**Calculated elastic constant C12 and volume per atom for crystals of space group Fm-3m**

For each of 9 crystals of space group Fm-3m, the elastic constant C12 and volume per atom were calculated with PBE, using GPAW 26.7.0, and are entered in the table.

```
crystal    C12 (GPa)  volume per atom (Å³)
CaTa2O6        73.49                13.878
Rb2ScInF6      19.74                20.190
HfTiPb2O6     105.28                13.438
Ba2NbBiO6      66.07                16.274
Sr7Ca          10.99                53.064
Na2NiF6        18.97                12.680
Cs2TeI6         5.26                49.036
Li3Sb          26.63                17.640
FeCu2H6        87.40                 6.389
```

In crystals whose elastic constant C12 is higher, the volume per atom is mostly smaller. Ba2NbBiO6 goes against this: its elastic constant C12 is higher than that of Na2NiF6 (66.07 GPa against 18.97 GPa), yet its volume per atom of 16.274 Å³ is larger than the 12.680 Å³ of Na2NiF6. Split by whether they contain oxygen: 3 crystals do, with a mean elastic constant C12 of 81.61 GPa, and the rest average 28.16 GPa. The highest elastic constant C12 in the table is that of HfTiPb2O6 (105.28 GPa), the lowest that of Cs2TeI6 (5.26 GPa).